Crystals that contain arsenic: density, volume per atom and Young's modulus

This table summarises the density, volume per atom and Young's modulus of 8 crystals that contain arsenic. The values are not measured but were calculated with r2SCAN in GPAW.

```
crystal,structure,density (g/cm³),volume per atom (Å³),Young's modulus (GPa)
Al3CuAs2S2,P-4m2,3.61,20.6,103
Ga2AsP,P-4m2,4.70,21.7,128
KMnAs,P4/nmm,3.78,24.7,51
Ga2SbAs,P-4m2,5.42,25.7,98
Ga2AgAsS2,I-4m2,4.82,22.2,73
Cd2GeSnAsP3,P1,4.93,24.6,86
Al2AsP,Pmn2_1,3.05,21.7,121
OsAs2,Pnnm,11.07,17.0,326
```

In general, the volume per atom decreases as the Young's modulus increases, although the correspondence is not strict. Ga2SbAs departs from this trend. Its Young's modulus is higher than that of Ga2AgAsS2 (98 GPa against 73 GPa), yet its volume per atom is larger (25.7 Å³ against 22.2 Å³). Within this set, the highest Young's modulus belongs to OsAs2 (326 GPa), while the lowest Young's modulus is found for KMnAs (51 GPa).